The band gaps listed here for 9 crystals of three elements are calculated values. We obtained them with GLLB-SC in GPAW. Before these calculations, all structures had been relaxed with PBE. Keep in mind that the mean atomic mass is fixed by the formula alone and is not a calculated result.

```
crystal   structure  band gap (eV)  mean atomic mass (u)
TiSnO4         Pnc2            5.1                  38.4
SrCu2O2    I4_1/amd            3.3                  49.3
ZnSnN2       Pna2_1            0.7                  53.0
GaInN2        I-42d            1.0                  53.1
GaInS3         C2/m            1.8                  56.1
Hf3SiO8        C2/m            5.5                  57.6
Rb2TeBr6      Fm-3m            3.3                  86.4
CsTlCl3       Fm-3m            1.8                  88.7
Pb4SeS3       Pm-3m            1.1                 125.5
```

Knowing the band gap of a crystal in this table tells you little about its mean atomic mass.